In the following table, 12 point defects in crystals that contain sulfur are compared by their maximum shift of a host atom, defect formation energy and gap between filled and empty levels. These values come from calculations with PBEsol in GPAW 26.7.0.

```
crystal	crystal structure	defect	max. shift of a host atom (Å)	defect formation energy (eV)	gap between filled and empty levels (eV)
MgZn2BeS4	R3m	S vacancy (next to 3 Be and 1 Mg), cell of 31 atoms	0.6	4.62	0.9
PbS2	I4/mcm	S interstitial, cell of 25 atoms	0.9	1.40	0.0
SbAsTe2S	–	S-on-As antisite, sheet, cell of 35 atoms	0.5	0.89	0.0
Mo3Te2S4	–	S vacancy (site 3 of 4), sheet, cell of 26 atoms	0.1	3.22	0.6
Al2PbS4	Cccm	F interstitial, cell of 29 atoms	0.7	-1.39	0.0
PdSeS	P2_12_12_1	S vacancy, cell of 23 atoms	0.5	1.76	0.0
BiSbS3	C2	Sb-on-Bi antisite, cell of 30 atoms	0.4	0.16	0.9
GaCuTeS	R3m	S interstitial, cell of 29 atoms	1.0	1.30	0.1
Ga2HgS4	I-4	S interstitial, cell of 36 atoms	0.8	1.59	1.0
Ge3TeSeS	P3m1	S-on-Te antisite, cell of 24 atoms	0.2	-0.34	0.1
SeS	C2	Se-on-S antisite (site 2 of 2), cell of 24 atoms	0.1	-0.14	0.9
Zn3SeS2	I-4m2	S interstitial, −1.5% biaxial strain in the (001) plane, cell of 31 atoms	1.0	2.14	1.7
```

In this table, there is no clear relation between the defect formation energy and the maximum shift of a host atom. Here the defects carry no charge, and the energies assume that atoms are exchanged with the pure elements.